Calculations with PET-MAD-S 1.6 in UPET give the volume per atom, Young's modulus and bulk modulus of 13 crystals that contain aluminium, collected in the table.

| crystal | volume per atom (Å³) | Young's modulus (GPa) | bulk modulus (GPa) |
|---|---|---|---|
| Mg10Al3Sn (Cm) | 21.6 | 62.3 | 46.36 |
| Al2InSb2As (I-4m2) | 28.8 | 69.8 | 52.52 |
| Al3Ga3BiSb3As2 (Cm) | 27.3 | 79.0 | 54.06 |
| AlGaInSb2P (C222_1) | 27.7 | 75.3 | 54.28 |
| Al12Sb3As8P (Cm) | 24.2 | 92.8 | 62.81 |
| AlIn4P5 (R3m) | 24.6 | 84.2 | 67.37 |
| AlGa3SbP3 (Amm2) | 22.4 | 101.2 | 68.60 |
| Al5Ga2InAs6N2 (Pm) | 19.6 | 121.1 | 80.82 |
| AlIn5As2N4 (Cm) | 18.0 | 106.9 | 100.69 |
| LuAl3C3 (P6_3/mmc) | 12.1 | 320.0 | 149.84 |
| Y2AlN3 (Immm) | 12.7 | 268.5 | 169.53 |
| Al2GaIn3N6 (Cm) | 12.9 | 219.6 | 169.99 |
| AlIn2B5N8 (P3m1) | 8.6 | 280.0 | 239.95 |

Crystals with a higher Young's modulus tend to have a smaller volume per atom. Compared with Mg10Al3Sn, Al3Ga3BiSb3As2 has a higher Young's modulus, 79.0 GPa against 62.3 GPa, and nevertheless a larger volume per atom, 27.3 Å³ against 21.6 Å³. The volume per atom spans from 8.6 Å³ for AlIn2B5N8 to 28.8 Å³ for Al2InSb2As.